# Results for point defects in crystals that contain selenium, defect formation energy, maximum shift of a host atom and gap between filled and empty levels

Calculated defect formation energy, maximum shift of a host atom and gap between filled and empty levels are given for 11 point defects in crystals that contain selenium. The calculations were done with r2SCAN in VASP.

```json
[
  {"crystal": "Cd6Se5S", "crystal structure": "Cm", "defect": "Se vacancy (site 5 of 5), cell of 23 atoms", "defect formation energy (eV)": 2.99, "max. shift of a host atom (Å)": 0.93, "gap between filled and empty levels (eV)": 1.45},
  {"crystal": "Al2GaInSe6", "crystal structure": "R3", "defect": "Se vacancy (site 1 of 2), cell of 29 atoms", "defect formation energy (eV)": 2.12, "max. shift of a host atom (Å)": 1.31, "gap between filled and empty levels (eV)": 0.96},
  {"crystal": "Na3CaYSe4", "crystal structure": "P-43m", "defect": "Ca-on-Y antisite, cell of 36 atoms", "defect formation energy (eV)": 1.89, "max. shift of a host atom (Å)": 0.15, "gap between filled and empty levels (eV)": 0.00},
  {"crystal": "ZnCd3Te3Se", "crystal structure": "R3m", "defect": "Te-on-Zn antisite, cell of 32 atoms", "defect formation energy (eV)": 2.57, "max. shift of a host atom (Å)": 0.38, "gap between filled and empty levels (eV)": 0.31},
  {"crystal": "PbBi2Se4", "crystal structure": "–", "defect": "Se vacancy (3-fold site), sheet, cell of 27 atoms", "defect formation energy (eV)": 1.96, "max. shift of a host atom (Å)": 0.10, "gap between filled and empty levels (eV)": 0.55},
  {"crystal": "TiSn3SeS7", "crystal structure": "Cm", "defect": "S interstitial, cell of 25 atoms", "defect formation energy (eV)": 0.77, "max. shift of a host atom (Å)": 1.06, "gap between filled and empty levels (eV)": 0.56},
  {"crystal": "Pb4Se3S", "crystal structure": "P4/mmm", "defect": "Se vacancy (site 1 of 2), cell of 31 atoms", "defect formation energy (eV)": 2.49, "max. shift of a host atom (Å)": 0.40, "gap between filled and empty levels (eV)": 0.00},
  {"crystal": "Sb4Te3Se3", "crystal structure": "C2/m", "defect": "Se-on-Te antisite (6-fold site), cell of 30 atoms", "defect formation energy (eV)": -0.32, "max. shift of a host atom (Å)": 0.16, "gap between filled and empty levels (eV)": 0.28},
  {"crystal": "GaCd2AgSe4", "crystal structure": "Pmn2_1", "defect": "Se vacancy (site 2 of 3), cell of 31 atoms", "defect formation energy (eV)": 2.69, "max. shift of a host atom (Å)": 1.41, "gap between filled and empty levels (eV)": 1.25},
  {"crystal": "Zn3Te2Se", "crystal structure": "P3m1", "defect": "Zn vacancy (site 4 of 6), cell of 35 atoms", "defect formation energy (eV)": 2.38, "max. shift of a host atom (Å)": 0.22, "gap between filled and empty levels (eV)": 0.00},
  {"crystal": "Zn6TeSe3S2", "crystal structure": "Pm", "defect": "S vacancy (site 2 of 2), cell of 23 atoms", "defect formation energy (eV)": 4.04, "max. shift of a host atom (Å)": 0.69, "gap between filled and empty levels (eV)": 1.34}
]
```

The gap between filled and empty levels and the maximum shift of a host atom tend to rise together. A larger gap between filled and empty levels is mostly found with a larger maximum shift of a host atom. Against this tendency, the maximum shift of a host atom of the Se vacancy in PbBi2Se4 (0.10 Å) is smaller than that of the Se vacancy in Pb4Se3S (0.40 Å), although the Se vacancy in PbBi2Se4 has a larger gap between filled and empty levels (0.55 eV against 0.00 eV). The maximum shift of a host atom ranges from 0.10 Å for the Se vacancy in PbBi2Se4 to 1.41 Å for the Se vacancy in GaCd2AgSe4.

Neutral defects are considered. The energies are for atoms exchanged with the pure elements.